Listed below are the longitudinal speed of sound and elastic constant C44 of 8 crystals of space group P3m1, as calculated with PET-OMat-S using UPET.

```json
[
  {"crystal": "Ti2MoCN2", "longitudinal speed of sound (km/s)": 8.28, "C44 (GPa)": 132.69},
  {"crystal": "HfNbCrN3", "longitudinal speed of sound (km/s)": 6.25, "C44 (GPa)": 115.74},
  {"crystal": "HfNb3Mo2C3", "longitudinal speed of sound (km/s)": 6.03, "C44 (GPa)": 64.30},
  {"crystal": "MnFePd9Pt", "longitudinal speed of sound (km/s)": 4.38, "C44 (GPa)": 45.62},
  {"crystal": "CuAgRh", "longitudinal speed of sound (km/s)": 4.59, "C44 (GPa)": 40.93},
  {"crystal": "Al3BSbP3", "longitudinal speed of sound (km/s)": 6.24, "C44 (GPa)": 31.93},
  {"crystal": "InSbAsN", "longitudinal speed of sound (km/s)": 3.61, "C44 (GPa)": 19.35},
  {"crystal": "MgZn5Te3Se3", "longitudinal speed of sound (km/s)": 3.82, "C44 (GPa)": 16.04}
]
```

In general, a higher longitudinal speed of sound is accompanied by a higher elastic constant C44. One deviation from the trend is found when Al3BSbP3 is compared with MnFePd9Pt: with a higher longitudinal speed of sound (6.24 km/s against 4.38 km/s), Al3BSbP3 nevertheless has an elastic constant C44 that is lower (31.93 GPa against 45.62 GPa). HfNbCrN3 and Al3BSbP3 have nearly the same longitudinal speed of sound (6.25 km/s and 6.24 km/s), but their elastic constants C44 differ clearly (115.74 GPa and 31.93 GPa). The longitudinal speed of sound is highest for Ti2MoCN2 (8.28 km/s) and lowest for InSbAsN (3.61 km/s).